The table below lists the maximum gap near the Fermi level, distance to the site's neighbours, substitution energy and change in volume per atom of 11 zinc-doped crystals that contain phosphorus, which I calculated with r2SCAN in VASP 6.6.1.

```
crystal    crystal structure                      defect  max. gap near the Fermi level (eV)  mean distance to neighbours (Å)  substitution energy (eV)  change in volume (%)
Ga2InAs2P               P3m1  Zn-doped, cell of 24 atoms                               0.574                            2.404                     0.199                  -2.6
In2AsP                  P3m1  Zn-doped, cell of 36 atoms                               0.609                            2.442                     0.763                  -1.5
Al3BAs2P2               P3m1  Zn-doped, cell of 32 atoms                               0.631                            2.296                    -0.892                   2.5
Al4Sb2AsP                R3m  Zn-doped, cell of 32 atoms                               1.034                            2.483                     0.783                  -0.5
Ga6As5P                 P3m1  Zn-doped, cell of 36 atoms                               1.117                            2.416                     0.756                  -0.3
AlInAsP                 P3m1  Zn-doped, cell of 36 atoms                               1.312                            2.461                     1.281                  -0.3
Ga2InP3                 P3m1  Zn-doped, cell of 24 atoms                               1.500                            2.378                     0.943                  -0.4
Al4As3P                P-43m  Zn-doped, cell of 32 atoms                               1.612                            2.433                     1.473                  -0.1
Al2InP3                 P3m1  Zn-doped, cell of 24 atoms                               1.645                            2.383                     1.534                  -0.4
CaLiP                  P-62m  Zn-doped, cell of 27 atoms                               1.669                            2.992                     2.031                  -0.2
AlInP2                 I-42d  Zn-doped, cell of 32 atoms                               2.020                            2.405                     1.067                  -1.4
```

The substitution energy ranged from -0.892 eV for Zn-doped Al3BAs2P2 up to 2.031 eV for Zn-doped CaLiP. There was a general tendency for a larger maximum gap near the Fermi level to go with a higher substitution energy. This did not hold for Zn-doped AlInP2 compared with Zn-doped Al4As3P. With a larger maximum gap near the Fermi level of 2.020 eV against 1.612 eV, Zn-doped AlInP2 still had a lower substitution energy, 1.067 eV against 1.473 eV. I split the table into the 7 crystals that contain arsenic and the remainder. The mean substitution energy was 0.623 eV for the first group and 1.394 eV for the second. For the defect energies, the defects were neutral and atoms were exchanged with the pure elements.